The values in the following table are minimum optical phonon frequency, mean nearest-neighbour distance and maximum zone-centre phonon frequency without LO shift for 6 crystals of space group P3m1, all computed with r2SCAN in VASP.

\begin{tabular}{lrrr}
\hline
crystal & min. optical phonon at Γ (cm⁻¹) & mean nearest-neighbour distance (Å) & max. phonon at Γ, no LO shift (cm⁻¹) \\
\hline
Ga3P2N & 76.3 & 2.1578 & 588.20 \\
In2SbP & 39.5 & 2.6329 & 295.72 \\
CdSiSbN & 69.8 & 2.0747 & 881.53 \\
SiGe2 & 71.5 & 2.4040 & 408.07 \\
InAgSe2 & 26.6 & 2.5842 & 224.08 \\
MgHg2Te2Se & 17.5 & 2.7163 & 291.09 \\
\hline
\end{tabular}

There is a tendency for the mean nearest-neighbour distance to go down as the maximum zone-centre phonon frequency without LO shift goes up, with some exceptions. In2SbP and InAgSe2 go against this tendency. In2SbP has the higher maximum zone-centre phonon frequency without LO shift (295.72 cm⁻¹ against 224.08 cm⁻¹), yet its mean nearest-neighbour distance is larger (2.6329 Å against 2.5842 Å). The mean nearest-neighbour distance is largest for MgHg2Te2Se, with 2.7163 Å, and smallest for CdSiSbN, with 2.0747 Å.